For 8 crystals of three elements, we calculated the band gap and birefringence with PBEsol+D3(BJ), using the unnamed code. The results are given below.

| crystal | band gap (eV) | birefringence, extraordinary less ordinary index |
|---|---|---|
| AlAuS2 (P6_3/mmc) | 1.27 | 0.3249 |
| KNbO3 (P4mm) | 1.59 | -0.1751 |
| AlAgS2 (I-42d) | 1.92 | -0.0757 |
| AlAgO2 (P6_3/mmc) | 1.61 | -0.1982 |
| Mg2ZnO3 (P-3m1) | 3.24 | -0.0207 |
| Mg2TiO4 (spinel) | 4.59 | 0.0000 |
| Mg2SnO4 (spinel) | 2.10 | 0.0000 |
| Mg2SiO4 (spinel) | 5.12 | 0.0000 |

Values of the birefringence lie between -0.1982, for AlAgO2, and 0.3249, for AlAuS2. No systematic trend connects the band gap with the birefringence in the table.